This table holds Young's modulus, volume per atom and minimum optical phonon frequency of 10 crystals of space group Cmmm, all worked out by calculation in MACE with MACE-MPA-0.

| crystal | Young's modulus (GPa) | volume per atom (Å³) | min. optical phonon at Γ (cm⁻¹) |
|---|---|---|---|
| V4AlGaB4 | 346.0 | 10.240 | 128.8 |
| Co5Ir | 298.5 | 11.660 | 122.9 |
| TiTa5C6 | 547.9 | 11.002 | 120.1 |
| Mn3Ni4Pd | 132.1 | 12.645 | 118.6 |
| Fe4Co3Pd | 205.7 | 12.269 | 111.9 |
| TiAl2W | 127.0 | 15.636 | 99.9 |
| Sn3PbO8 | 196.1 | 13.101 | 84.8 |
| CaZnAl8Co2 | 104.3 | 17.357 | 62.7 |
| TaCrS2O2 | 164.1 | 15.429 | 61.9 |
| TiAl8Ir3 | 153.3 | 17.709 | 46.8 |

The volume per atom ranges from 10.240 Å³ for V4AlGaB4 to 17.709 Å³ for TiAl8Ir3. A larger volume per atom tends to go with a lower minimum optical phonon frequency, though not in every case. One exception: Co5Ir has a larger volume per atom than TiTa5C6, 11.660 Å³ against 11.002 Å³, but a higher minimum optical phonon frequency, 122.9 cm⁻¹ against 120.1 cm⁻¹.